# Calculated minimum direct gap and electron affinity of films with (001) faces

For 6 films with (001) faces, minimum direct gap and electron affinity were computed at the PBE0@PBE level using GPAW 26.7.0 and are summarized in the table. Crystal structures were relaxed beforehand with PBEsol.

```
crystal       crystal structure                     film  minimum direct gap (eV)  electron affinity (eV)
LaNbO4(001)              I4_1/a                   11.5 Å                      6.7                    1.77
NaPF6(001)                Fm-3m                    3.9 Å                     10.2                    1.26
SiGeO4(001)                P2_1                    7.0 Å                      5.7                    4.22
SrF2(001)                  Pnma                   11.1 Å                      8.9                    0.62
LiAlO2(001)            P4_12_12                    4.7 Å                      5.9                    1.88
Zn3SbP5(001)                  –  14 Å, Sb at the surface                      3.1                    2.58
```

- The electron affinity ranges from 0.62 eV for SrF2(001) to 4.22 eV for SiGeO4(001).
- In most cases the minimum direct gap is smaller where the electron affinity is larger.
- Compared with SrF2(001), NaPF6(001) has a larger electron affinity (1.26 eV against 0.62 eV), while its minimum direct gap is larger (10.2 eV against 8.9 eV).